Below are the Poisson's ratio, maximum zone-centre phonon frequency without LO shift and estimated Vickers hardness of 7 crystals of four elements, each calculated with PET-OMat-S using UPET.

| crystal | Poisson's ratio | max. phonon at Γ, no LO shift (cm⁻¹) | estimated Vickers hardness (GPa) |
|---|---|---|---|
| GaIn4Sb2P3 (Imm2) | 0.2762 | 295.3 | 3.9 |
| GaIn2Sb2As (Pmn2_1) | 0.2709 | 226.2 | 3.5 |
| GaIn4As2P3 (Imm2) | 0.2685 | 315.4 | 4.6 |
| AlGaBP3 (P3m1) | 0.2476 | 701.1 | 8.7 |
| Ga3InBAs5 (R3m) | 0.2631 | 601.8 | 5.3 |
| Si5Ge3Sn3C5 (R3m) | 0.2452 | 747.0 | 9.5 |
| AlGa3In2N6 (Cm) | 0.2559 | 692.3 | 13.1 |

Where the Poisson's ratio is higher, the maximum zone-centre phonon frequency without LO shift is usually lower. GaIn4Sb2P3 and GaIn2Sb2As do not fit the tendency. With 0.2762 against 0.2709, GaIn4Sb2P3 has the higher Poisson's ratio, while its maximum zone-centre phonon frequency without LO shift of 295.3 cm⁻¹ is higher than the 226.2 cm⁻¹ of GaIn2Sb2As. I find the highest maximum zone-centre phonon frequency without LO shift for Si5Ge3Sn3C5 (747.0 cm⁻¹) and the lowest for GaIn2Sb2As (226.2 cm⁻¹). Averaged over the 3 crystals that contain arsenic, the maximum zone-centre phonon frequency without LO shift is 381.1 cm⁻¹, against 608.9 cm⁻¹ for the rest.